### Crystals that contain oxygen and their calculated band gaps

Using GPAW 26.7.0 at the SCAN level, the band gaps were computed for 19 crystals that contain oxygen, and the table below reports them. The geometries entering the workflow had already been relaxed using PBE, not the method of the property calculations. While the other values are calculated, the mean atomic mass is simply obtained from the chemical formula.

| crystal | structure | mean atomic mass (u) | band gap (eV) |
|---|---|---|---|
| LuTaO4 | P-4m2 | 69.99 | 2.52 |
| PbZrO3 | cubic perovskite | 69.28 | 2.60 |
| Ba2ZrTiO6 | Fm-3m | 50.97 | 2.73 |
| Hf2TiGeO8 | P2 | 50.46 | 3.47 |
| Sr2HfTiO6 | I4/m | 49.76 | 3.10 |
| Zr2Hf2H7O | Cmm2 | 46.87 | 0.00 |
| BaTiO3 | cubic perovskite | 46.64 | 2.12 |
| HfTi3S4O4 | Cmmm | 42.86 | 0.00 |
| MgZn2CdO4 | Cm | 41.43 | 1.15 |
| NbCuO3 | R-3c | 40.89 | 0.47 |
| GeO2 | Pbcn | 34.88 | 1.91 |
| Zr4H7O | P-43m | 32.33 | 0.00 |
| V2Zn2O7 | C2/m | 31.33 | 2.55 |
| MgZnO2 | R-3m | 30.42 | 3.05 |
| MgZnO2 | Pmn2_1 | 30.42 | 2.13 |
| SiGeO4 | P6_3mc | 27.45 | 4.75 |
| TiO2 | P3_221 | 26.62 | 3.87 |
| SiO2 | rutile | 20.03 | 5.96 |
| SiO2 | fluorite | 20.03 | 2.31 |

The mean atomic mass gives little indication of the band gap here, since the two do not follow each other in any clear way. A mean band gap of 4.34 eV is found for the 3 crystals that contain silicon, and one of 1.98 eV for the remaining crystals.